**Table of change in volume per atom, distance to the site's neighbours and density of states near the Fermi level for point defects in crystals that contain lead**

We list 12 point defects in crystals that contain lead in the table below. Each row shows the change in volume per atom, distance to the site's neighbours and density of states near the Fermi level of one crystal. These values were computed with PBEsol in VASP 6.6.1.

<table>
<tr><th>crystal</th><th>crystal structure</th><th>defect</th><th>change in volume (%)</th><th>mean distance to neighbours (Å)</th><th>DOS within 0.4 eV of the Fermi level (states/eV per atom)</th></tr>
<tr><td>La4Pb3</td><td>I-43d</td><td>Ag-doped, cell of 28 atoms</td><td>-1.15</td><td>3.366</td><td>0.813</td></tr>
<tr><td>Sc5Pb3</td><td>P6_3/mcm</td><td>Bi-doped, cell of 32 atoms</td><td>-0.01</td><td>3.173</td><td>0.793</td></tr>
<tr><td>PdPb2</td><td>I4/mcm</td><td>25% Pt</td><td>0.23</td><td>2.950</td><td>0.459</td></tr>
<tr><td>CaSnPb2</td><td>P4/mmm</td><td>25% Sr</td><td>1.23</td><td>3.452</td><td>0.408</td></tr>
<tr><td>Ca2Au2Pb</td><td>P4/mbm</td><td>As-doped, cell of 30 atoms</td><td>-1.39</td><td>3.385</td><td>0.406</td></tr>
<tr><td>BaHgPb</td><td>C2/m</td><td>25% Sr</td><td>-1.65</td><td>3.821</td><td>0.358</td></tr>
<tr><td>Au2PbP2</td><td>Cmcm</td><td>Bi-doped, cell of 30 atoms</td><td>0.13</td><td>3.175</td><td>0.303</td></tr>
<tr><td>SiGePbC</td><td>P3m1</td><td>25% Sb</td><td>4.48</td><td>2.557</td><td>0.253</td></tr>
<tr><td>Si3Pb</td><td>R3m</td><td>8.33% As</td><td>0.93</td><td>2.627</td><td>0.235</td></tr>
<tr><td>MgGePb2N4</td><td>I-4</td><td>Li-doped, cell of 32 atoms</td><td>-0.94</td><td>2.076</td><td>0.231</td></tr>
<tr><td>SiSn2Pb</td><td>Pmm2</td><td>12.5% In</td><td>-0.92</td><td>2.695</td><td>0.158</td></tr>
<tr><td>Ag5Pb2O6</td><td>P-31m</td><td>Cu-doped, cell of 26 atoms</td><td>-1.66</td><td>1.954</td><td>0.143</td></tr>
</table>

In most cases, the crystal with the higher density of states near the Fermi level also has the larger distance to the site's neighbours. Compare Bi-doped Sc5Pb3 with BaHgPb with 25% Sr. The density of states near the Fermi level is higher for Bi-doped Sc5Pb3 (0.793 states/eV per atom against 0.358 states/eV per atom). The distance to the site's neighbours is smaller for Bi-doped Sc5Pb3 (3.173 Å against 3.821 Å). This runs against the tendency. The distance to the site's neighbours ranges from 1.954 Å for Cu-doped Ag5Pb2O6 to 3.821 Å for BaHgPb with 25% Sr.